Table entries give the Fermi velocity, volume per atom and minimum optical phonon frequency for 8 crystals that contain nickel. These values come from PBE calculations carried out in GPAW.

| crystal | structure | mean Fermi velocity (×10⁵ m/s) | volume per atom (Å³) | min. optical phonon at Γ (cm⁻¹) |
|---|---|---|---|---|
| VNi2 | I4/mmm | 2.3 | 11.674 | 208.6 |
| NiPdBi2 | P-3m1 | 6.4 | 21.515 | 87.0 |
| Mn2CoNi | P4/mmm | 2.6 | 12.147 | 191.5 |
| TaNiSi | half-Heusler | 3.7 | 15.196 | 230.9 |
| Ni3Sb | Cu3Au type | 2.5 | 12.986 | 141.2 |
| Ni2W | I4/mmm | 1.7 | 12.502 | 135.0 |
| Ni2HgSi | P4/mmm | 6.1 | 13.570 | 59.8 |
| Al2NiRu | P4/mmm | 5.3 | 12.937 | 159.2 |

The Fermi velocity ranges from 1.7 ×10⁵ m/s for Ni2W to 6.4 ×10⁵ m/s for NiPdBi2. Where the Fermi velocity is higher, the volume per atom is mostly larger too. The tendency does not hold for VNi2 and Ni2W. Of the two, VNi2 has the higher Fermi velocity, at 2.3 ×10⁵ m/s compared with 1.7 ×10⁵ m/s. Its volume per atom, however, is smaller: 11.674 Å³ compared with 12.502 Å³.